The table lists density of states near the Fermi level, change in volume per atom and distance to the site's neighbours for 11 point defects in crystals that contain sulfur. All values were calculated at the PBE level with the unnamed plane-wave code.

| crystal | crystal structure | defect | DOS within 0.4 eV of the Fermi level (states/eV per atom) | change in volume (%) | mean distance to neighbours (Å) |
|---|---|---|---|---|---|
| ZnSiCS | R3m | N-doped, cell of 28 atoms | 0.189 | -0.411 | 1.661 |
| CuAsS | Pnma | Ni-doped, cell of 24 atoms | 0.190 | -1.112 | 2.231 |
| MgCu5S6 | Cm | 10% Al | 0.692 | 1.302 | 2.295 |
| Ni3S2 | R32 | 25% Cl, −3% biaxial strain in the (0001) plane | 0.649 | 2.437 | 2.341 |
| FeCu2GeS4 | I-42m | Nb-doped, cell of 32 atoms | 0.370 | 0.465 | 2.346 |
| ReMoTe2S2 | Imm2 | W-doped, cell of 24 atoms | 0.415 | -0.005 | 2.356 |
| In2Te2S | Cm | Si-doped, cell of 30 atoms | 0.169 | -0.321 | 2.473 |
| TaAgS3 | Cmcm | 8.33% P | 0.182 | -0.568 | 2.494 |
| LaZnSbS | P4/nmm | Zr-doped, cell of 32 atoms | 0.119 | -1.167 | 2.502 |
| Cu3Se2S | Cmcm | Cl-doped, cell of 36 atoms | 0.445 | 0.577 | 2.548 |
| MnCu2SnS4 | I-42m | 25% Br | 0.286 | 11.280 | 2.808 |

Of all entries, MgCu5S6 with 10% Al has the highest density of states near the Fermi level, at 0.692 states/eV per atom, and Zr-doped LaZnSbS the lowest, at 0.119 states/eV per atom. A larger change in volume per atom mostly goes with a higher density of states near the Fermi level. The tendency does not hold for Si-doped In2Te2S compared with Ni-doped CuAsS. Although Si-doped In2Te2S has the larger change in volume per atom (-0.321 %, against -1.112 % for Ni-doped CuAsS), its density of states near the Fermi level of 0.169 states/eV per atom is lower than the 0.190 states/eV per atom of Ni-doped CuAsS.